For this exercise, 6 crystals of two elements were calculated with LDA (VWN) in FLEUR MaX-R8.1, and the table gives their band gap and effective electron mass. The structures were not relaxed with the same method: that step was done earlier with PBEsol. The mean atomic mass is not a result of the calculations. It follows directly from the chemical formula.

| crystal | band gap (eV) | mean atomic mass (u) | electron mass (mₑ) |
|---|---|---|---|
| Li2Te (antifluorite) | 2.347 | 47.2 | 0.35 |
| AlN (wurtzite) | 4.204 | 20.5 | 0.31 |
| KF (rock salt) | 5.904 | 29.0 | 0.53 |
| LiF (rock salt) | 8.990 | 13.0 | 0.91 |
| AlH3 (R-3c) | 2.176 | 7.5 | 0.31 |
| SiC (zinc blende) | 1.319 | 20.0 | 0.30 |

Crystals with a larger band gap mostly have a larger effective electron mass as well. A case that runs against it is AlN, whose band gap of 4.204 eV exceeds the 2.347 eV of Li2Te, while its effective electron mass of 0.31 mₑ is smaller than the value for Li2Te, 0.35 mₑ. The largest band gap in the table is that of LiF, at 8.990 eV. At the other end stands SiC, with 1.319 eV. Measured band gaps are usually larger than those obtained with LDA (VWN).